**Calculated density, maximum zone-centre phonon frequency without LO shift, volume per atom and band gap of crystals that contain aluminium**

Calculated values of density, maximum zone-centre phonon frequency without LO shift, volume per atom and band gap for 11 crystals that contain aluminium are collected in the table. The calculations used WC in SIESTA.

\begin{tabular}{lrrrrr}
\hline
crystal & structure & density (g/cm³) & max. phonon at Γ, no LO shift (cm⁻¹) & volume per atom (Å³) & band gap (eV) \\
\hline
LuAl2 & cubic Laves & 6.7 & 445.95 & 18.79 & 0.000 \\
Al3Hg & P-6m2 & 6.6 & 325.57 & 17.62 & 0.000 \\
Al2CoAg & P4/mmm & 6.6 & 357.56 & 13.83 & 0.000 \\
TaNbAl6 & Cmmm & 5.8 & 401.80 & 15.68 & 0.000 \\
LiAl2Pd & Heusler & 4.9 & 448.53 & 14.06 & 0.000 \\
AlInSbP & P-4m2 & 4.5 & 375.77 & 27.44 & 0.169 \\
Al3In & P-6m2 & 4.3 & 298.49 & 18.87 & 0.000 \\
AlN & rock salt & 4.1 & 469.86 & 8.37 & 4.473 \\
YAl2 & cubic Laves & 4.0 & 407.37 & 19.84 & 0.000 \\
ScAlO3 & R-3 & 4.0 & 692.19 & 10.05 & 4.497 \\
AlAs & wurtzite & 3.6 & 358.33 & 23.29 & 1.737 \\
\hline
\end{tabular}

Looking at the density alone, the range runs from 3.6 g/cm³ for AlAs to 6.7 g/cm³ for LuAl2. In most cases, the band gap is smaller where the density is higher. AlInSbP runs against this: its density is higher than that of YAl2 (4.5 g/cm³ against 4.0 g/cm³), yet its band gap, 0.169 eV, is larger than the 0.000 eV of YAl2.